## Calculated Poisson's ratio, elastic constant C13, minimum optical phonon frequency and elastic constant C44 of crystals that contain aluminium

The following table summarises the Poisson's ratio, elastic constant C13, minimum optical phonon frequency and elastic constant C44 of 14 crystals that contain aluminium, each calculated with GFN1-xTB as implemented in tblite 0.8.0.

\begin{tabular}{lrrrr}
\hline
crystal & Poisson's ratio & C13 (GPa) & min. optical phonon at Γ (cm⁻¹) & C44 (GPa) \\
\hline
AlB4N5 (R3m) & 0.21 & 120.1 & 163 & 172 \\
Al2In3P5 (I-4m2) & 0.32 & 58.1 & 49 & 36 \\
Al3As2P (I-4m2) & 0.30 & 54.6 & 62 & 41 \\
Al4AsP3 (I-42m) & 0.28 & 53.7 & 101 & 48 \\
AlB3AsP3 (P3m1) & 0.23 & 49.5 & 68 & 56 \\
Al3Ga4As6P (I-4m2) & 0.28 & 46.7 & 41 & 40 \\
Al7As6P (R3) & 0.31 & 41.4 & 76 & 26 \\
AlGa2In3P6 (P31m) & 0.31 & 41.1 & 54 & 25 \\
Al3Ga2As3P2 (R3m) & 0.29 & 36.0 & 39 & 28 \\
Al4GaP5 (R3m) & 0.27 & 35.4 & 58 & 34 \\
AlGa4InAs6 (P3m1) & 0.31 & 33.2 & 22 & 19 \\
Al2Ga4SbAs5 (P3m1) & 0.35 & 31.8 & 22 & 21 \\
AlGa3TlAs5 (R3m) & 0.30 & 29.3 & 21 & 19 \\
AlB5P6 (P-6m2) & 0.33 & 6.5 & -468 & 4 \\
\hline
\end{tabular}

Among the crystals in the table, AlB4N5 has the highest elastic constant C13 (120.1 GPa) and AlB5P6 has the lowest elastic constant C13 (6.5 GPa). Looking down the table, one sees that the elastic constant C44 mostly follows the elastic constant C13: crystals with a higher elastic constant C13 usually have a higher elastic constant C44. The trend does not hold for Al2In3P5 and AlB3AsP3. Although Al2In3P5 has the higher elastic constant C13 of the two (58.1 GPa against 49.5 GPa), its elastic constant C44 is lower than that of AlB3AsP3 (36 GPa against 56 GPa). A negative frequency in this table is to be read as an imaginary one. This indicates that the structure, as given, is not a stable form.